This section turns to 10 crystals with the half-Heusler structure, whose lattice parameter a, Grüneisen parameter, density and Debye temperature were computed with PET-OMAD-S as implemented in UPET and are listed in the table that follows.

```
crystal,a (Å),Grüneisen parameter at 300 K,density (g/cm³),elastic Debye temperature (K)
LiMgN,4.9731,1.38,2.444,873
TiCoSb,5.8181,1.66,7.708,399
TiPtSi,5.8408,1.52,9.035,360
NaAlGe,6.3102,1.73,3.241,359
TaFeSb,5.8894,1.89,11.659,331
ZrPtSi,6.0745,1.50,9.316,316
HfPtSi,6.0408,1.75,12.103,281
LiHgP,6.0576,1.95,7.127,262
MgZnSn,6.3420,2.30,5.426,241
LuPtSb,6.4598,1.88,12.118,236
```

Of all the crystals listed, MgZnSn shows the largest Grüneisen parameter (2.30), while the smallest Grüneisen parameter belongs to LiMgN (1.38). Broadly speaking, the Debye temperature falls as the Grüneisen parameter rises in this set, so that crystals with a larger Grüneisen parameter mostly show a lower Debye temperature. The comparison between TiCoSb and ZrPtSi does not fit this picture. The Grüneisen parameter of TiCoSb is 1.66, larger than the 1.50 of ZrPtSi, but the Debye temperature of TiCoSb is higher, at 399 K compared with 316 K. Averaging the Grüneisen parameter separately gives 1.59 for the 3 crystals that contain silicon and 1.83 for the rest of the table. Along TiPtSi 1.52, ZrPtSi 1.50, HfPtSi 1.75, where the changing element moves down its group, the Grüneisen parameter goes up at some steps and down at others.